### Crystals of space group P-3m1: minimum direct gap and formation energy

The table below gives the minimum direct gap and formation energy of 7 crystals of space group P-3m1, calculated with GAM in VASP 6.6.1.

\begin{tabular}{lrr}
\hline
crystal & minimum direct gap (eV) & formation energy (eV/atom) \\
\hline
Sc2Ga3InN6 & 1.6 & -0.1341 \\
Sc2Al3InN6 & 1.9 & -0.3917 \\
Y3Sc2InN6 & 1.1 & -0.8287 \\
SrCa2Te3 & 2.6 & -1.2777 \\
SrCa2Se3 & 2.9 & -1.6366 \\
SrCa2S3 & 3.3 & -1.8197 \\
Y2O3 & 4.3 & -3.0794 \\
\hline
\end{tabular}

As a rule, the formation energy is lower where the minimum direct gap is larger, though the trend is not strict. One exception is Sc2Ga3InN6. Its minimum direct gap of 1.6 eV is larger than the 1.1 eV of Y3Sc2InN6, but its formation energy, -0.1341 eV/atom, is higher than that of Y3Sc2InN6, -0.8287 eV/atom. On average, the minimum direct gap is 1.5 eV for the 3 crystals that contain indium, and 3.3 eV for the rest. The minimum direct gap drops steadily as one element is replaced by the next heavier member of its group (SrCa2S3 3.3 eV, SrCa2Se3 2.9 eV, SrCa2Te3 2.6 eV). The largest minimum direct gap in the table belongs to Y2O3, at 4.3 eV, and the smallest to Y3Sc2InN6, at 1.1 eV.